### Calculated values: formation energy, density of states near the Fermi level, shear modulus and density of crystals that contain titanium

Listed below are the formation energy, density of states near the Fermi level, shear modulus and density of 13 crystals that contain titanium. All values were calculated with PBEsol in the unnamed code.

| crystal | structure | formation energy (eV/atom) | DOS within 0.2 eV of the Fermi level (states/eV per atom) | shear modulus (GPa) | density (g/cm³) |
|---|---|---|---|---|---|
| Ti3AlGe | Pm-3m | 0.247 | 0.93 | 43.1 | 4.08 |
| TiAlW2 | P4/mmm | 0.046 | 0.68 | 85.9 | 11.91 |
| TiW2 | I4/mmm | -0.061 | 0.94 | 64.8 | 14.74 |
| TiTaMo2 | P4mm | -0.091 | 1.01 | 79.5 | 10.95 |
| TiTa2Mo3 | P4/mmm | -0.134 | 1.08 | 56.1 | 12.06 |
| TiTaNbAl5 | P4/mmm | -0.340 | 0.36 | 76.2 | 5.94 |
| TiPdSi2 | Pmc2_1 | -0.560 | 0.43 | 50.6 | 6.04 |
| Ti3TaGe2 | I4mm | -0.583 | 0.74 | 64.7 | 8.24 |
| Ti6AlSnC2 | Fm-3m | -0.667 | 0.70 | 82.4 | 5.24 |
| TiV2C2 | R-3m | -0.700 | 0.36 | 141.3 | 5.57 |
| Ti2PdSi2 | P4/mbm | -0.870 | 0.52 | 103.6 | 5.92 |
| HfTi3C4 | P4/mmm | -0.899 | 0.15 | 187.0 | 7.29 |
| TiTaCN | P4/mmm | -1.191 | 0.34 | 205.2 | 10.40 |

As a tendency, a lower shear modulus is found together with a higher formation energy. Against this tendency, TiAlW2 has a higher formation energy than TiPdSi2 (0.046 eV/atom and -0.560 eV/atom) and still a higher shear modulus (85.9 GPa and 50.6 GPa). The shear modulus is highest for TiTaCN (205.2 GPa) and lowest for Ti3AlGe (43.1 GPa). The 4 crystals that contain carbon have a mean shear modulus of 154.0 GPa, the others one of 69.4 GPa. The calculations leave open whether all of these crystals can be made, and some of them exist only on paper.